For 11 crystals that contain germanium, the formation energy and density of states near the Fermi level given here were calculated with r2SCAN-L, using VASP.

```
crystal     structure  formation energy (eV/atom)  DOS within 0.2 eV of the Fermi level (states/eV per atom)
Co2ReGe       Heusler                      0.2542                                                      0.861
Mo2SiGe          Cmmm                      0.1766                                                      0.860
TaVGe          I4/mmm                     -0.0942                                                      0.832
Ti2SiGe          Cmmm                     -0.4248                                                      0.570
CrCo2Ge       Heusler                     -0.1243                                                      0.510
HfTaGe         I4/mmm                     -0.5451                                                      0.434
Ta2SiGe          Cmmm                     -0.0662                                                      0.422
Pd4SiGe        P4/mmm                     -0.4605                                                      0.346
MnCo2Ge       Heusler                     -0.2749                                                      0.328
Pt4SiGe        P4/mmm                     -0.5026                                                      0.273
Ni2Pd2SiGe       P4mm                     -0.4886                                                      0.163
```

The density of states near the Fermi level ranges from 0.163 states/eV per atom for Ni2Pd2SiGe to 0.861 states/eV per atom for Co2ReGe. In general, the density of states near the Fermi level tends to be higher where the formation energy is higher, though not in every case. Not every pair follows the pattern. For Ta2SiGe and Ti2SiGe, the formation energies are -0.0662 eV/atom and -0.4248 eV/atom, so Ta2SiGe has the higher formation energy, yet the densities of states near the Fermi level are 0.422 states/eV per atom and 0.570 states/eV per atom, and the density of states near the Fermi level of Ta2SiGe is the lower one. A further case of this kind is MnCo2Ge compared with HfTaGe. Although MnCo2Ge has the higher formation energy of the two, at -0.2749 eV/atom against -0.5451 eV/atom, its density of states near the Fermi level is lower, at 0.328 states/eV per atom against 0.434 states/eV per atom.